The table lists minimum direct gaps for 14 crystals that contain lithium, calculated with HSE06@PBE in GPAW 26.7.0. Structural relaxation was carried out in advance with PBEsol, and the values were calculated for those structures. The mean atomic mass in the table comes from the formula of each crystal rather than from the calculations.

```json
[
  {"crystal": "Li2TaNbO6", "structure": "I4mm", "mean atomic mass (u)": 38.37, "minimum direct gap (eV)": 3.95},
  {"crystal": "LiAgH2O2", "structure": "Pma2", "mean atomic mass (u)": 24.80, "minimum direct gap (eV)": 3.39},
  {"crystal": "BaLiBi", "structure": "P-6m2", "mean atomic mass (u)": 117.75, "minimum direct gap (eV)": 0.92},
  {"crystal": "NaLi2As", "structure": "Heusler", "mean atomic mass (u)": 27.95, "minimum direct gap (eV)": 2.40},
  {"crystal": "LiAgSb2F12", "structure": "R-3m", "mean atomic mass (u)": 36.64, "minimum direct gap (eV)": 3.85},
  {"crystal": "Na2Li2TeO", "structure": "R3m", "mean atomic mass (u)": 33.91, "minimum direct gap (eV)": 1.73},
  {"crystal": "SrLiAlF6", "structure": "P312", "mean atomic mass (u)": 26.17, "minimum direct gap (eV)": 9.82},
  {"crystal": "LiNbZnO4", "structure": "P4_122", "mean atomic mass (u)": 32.75, "minimum direct gap (eV)": 5.06},
  {"crystal": "CaLi4Se2I2", "structure": "P4/mmm", "mean atomic mass (u)": 53.29, "minimum direct gap (eV)": 3.60},
  {"crystal": "NaLiZnS2", "structure": "I-4m2", "mean atomic mass (u)": 31.89, "minimum direct gap (eV)": 3.21},
  {"crystal": "CsLiTa2O6", "structure": "R3m", "mean atomic mass (u)": 59.77, "minimum direct gap (eV)": 4.48},
  {"crystal": "Li2BiAsO6", "structure": "R3", "mean atomic mass (u)": 39.38, "minimum direct gap (eV)": 3.25},
  {"crystal": "Rb2LiRhF6", "structure": "P-3m1", "mean atomic mass (u)": 39.48, "minimum direct gap (eV)": 4.62},
  {"crystal": "Li12WMoN8", "structure": "P-4m2", "mean atomic mass (u)": 21.60, "minimum direct gap (eV)": 4.24}
]
```

The minimum direct gap ranges from 0.92 eV for BaLiBi to 9.82 eV for SrLiAlF6. Sorting the crystals by minimum direct gap does not bring any clear order into their mean atomic masses. The mean minimum direct gap is 6.10 eV for the 3 crystals that contain fluorine and 3.29 eV for all other entries.